## Density of states near the Fermi level and work function across a set of films that contain nickel

Using Quantum ESPRESSO 7.5 at the PBEsol level, we computed the density of states near the Fermi level and work function of 9 films that contain nickel. The table collects these results. Keep in mind that the geometries come from a PBE relaxation carried out beforehand.

```
crystal          crystal structure                     film  DOS within 0.2 eV of the Fermi level (states/eV per atom)  work function (eV)
Fe4Ni(001)                  I4/mmm                   21.3 Å                                                        1.0                3.98
NiPtRu2(110)                  P4mm                    7.6 Å                                                        1.4                5.21
FeNi3(111)                       –  10 Å, Ni at the surface                                                        0.8                5.17
Ni2PdPtSi4(010)                  –  12 Å, Pd at the surface                                                        0.5                4.43
Ni3Si(111)              Cu3Au type                   10.1 Å                                                        1.0                5.10
TiNi(100)                        –   8 Å, Ti at the surface                                                        1.0                3.26
Ni4Si3Ge(001)                    –  11 Å, Ge at the surface                                                        0.4                4.56
NiPdSi2(100)                  P2_1                   13.6 Å                                                        0.4                4.88
NiPdSiGe(010)                    –  12 Å, Ge at the surface                                                        0.5                4.81
```

The work function is largest for NiPtRu2(110), at 5.21 eV, and smallest for TiNi(100), at 3.26 eV. In this table the density of states near the Fermi level and the work function show no clear relation to each other.